Computed density and volume per atom across crystals of space group I4/mmm

Calculated density and volume per atom for 10 crystals of space group I4/mmm (PBE+D4, VASP). The mean atomic mass needs no calculation beyond the formula.

| crystal | density (g/cm³) | mean atomic mass (u) | volume per atom (Å³) |
|---|---|---|---|
| Ba4Sb2N | 5.3 | 115.3 | 36.5 |
| Lu2BiN2 | 10.5 | 117.4 | 18.6 |
| Cu | 9.2 | 63.5 | 11.5 |
| SiO2 | 1.9 | 20.0 | 17.8 |
| MoSi2 | 6.4 | 50.7 | 13.2 |
| Sn | 7.4 | 118.7 | 26.8 |
| Mg | 1.8 | 24.3 | 22.3 |
| Sb | 7.7 | 121.8 | 26.2 |
| In | 7.3 | 114.8 | 26.0 |
| YNi2P2 | 6.5 | 53.6 | 13.7 |

Lu2BiN2 has the highest density, at 10.5 g/cm³. Mg has the lowest, at 1.8 g/cm³. On the whole, crystals with a higher mean atomic mass also have a higher density, though not without exception. Against the trend, Ba4Sb2N has a density of 5.3 g/cm³, lower than the 9.2 g/cm³ of Cu, even though its mean atomic mass of 115.3 u is higher than the 63.5 u of Cu. The heavier atoms of Ba4Sb2N would raise its density, but a volume per atom of 36.5 Å³, against 11.5 Å³ for Cu, more than offsets them. Hence Ba4Sb2N is the less dense. Sb and Lu2BiN2 also go against the trend. Sb has the higher mean atomic mass (121.8 u against 117.4 u), yet its density is lower (7.7 g/cm³ against 10.5 g/cm³). Although its atoms are heavier, Sb is less dense than Lu2BiN2 because its volume per atom is larger, 26.2 Å³ compared with 18.6 Å³. Although Ba4Sb2N and Lu2BiN2 are close in mean atomic mass, at 115.3 u and 117.4 u, their densities of 5.3 g/cm³ and 10.5 g/cm³ are well apart.